## Calculated density and volume per atom for crystals of four elements

This entry collects density and volume per atom for 19 crystals of four elements. None of the values is measured: I calculated all of them in VASP 6.6.1 with PBEsol.

```
crystal       structure  density (g/cm³)  volume per atom (Å³)
KNa4AgSb2          R-3m             3.43                29.222
MgGeSbAs            P-4             4.42                27.590
Ga3InTe2S4           Cm             4.42                26.574
K2GaInSe4         I-42m             4.50                26.681
Zn2Al3InSe8          C2             4.69                24.252
CsRbZrI6          F-43m             4.69                42.130
CsRbTeI6          F-43m             4.76                42.954
MgIn2SnAs4          I-4             5.01                27.881
AlIn3SbAs3         Pmm2             5.25                28.384
AlGa8InSb10          Pm             5.43                29.300
ScZrVMn            Pmmm             5.94                16.921
Sc2GaInN4          Cmmm             6.14                11.179
ZnBeHgTe3            Cm             6.57                27.708
ZrZn4Bi2P2       P4/mmm             6.99                21.970
Zr2Pb4Sb2O13       Imm2             7.99                14.472
AuBiAsCl            R3m             8.57                24.998
CoRuSiGe           P2_1             8.64                12.533
TaNb2VN4          P-6m2             9.71                10.127
CoNiPtW            Pmmm            16.29                12.655
```

- Of the crystals listed, CoNiPtW has the highest density, 16.29 g/cm³, and KNa4AgSb2 the lowest, 3.43 g/cm³.
- A higher density mostly goes with a smaller volume per atom in this table.
- The volume per atom of AlGa8InSb10 is larger than that of Ga3InTe2S4 (29.300 Å³ against 26.574 Å³), even though AlGa8InSb10 has the higher density (5.43 g/cm³ against 4.42 g/cm³).
- Density is mean atomic mass over volume per atom. For AlGa8InSb10 the mean mass is 95.9 u, for Ga3InTe2S4 it is 70.7 u, and this difference more than makes up for the larger volume per atom of AlGa8InSb10.
- Another case that does not fit is ZnBeHgTe3 compared with Zn2Al3InSe8. With 6.57 g/cm³ against 4.69 g/cm³, ZnBeHgTe3 has the higher density, and still its volume per atom of 27.708 Å³ is larger than the 24.252 Å³ I obtain for Zn2Al3InSe8.
- The greater density of ZnBeHgTe3 comes from its heavier atoms. Their mean mass is 109.6 u, compared with 68.4 u for Zn2Al3InSe8, and this outweighs the larger volume per atom.
- With densities of 4.69 g/cm³ and 4.76 g/cm³, Zn2Al3InSe8 and CsRbTeI6 are almost alike in this respect. Their volumes per atom, 24.252 Å³ and 42.954 Å³, are not.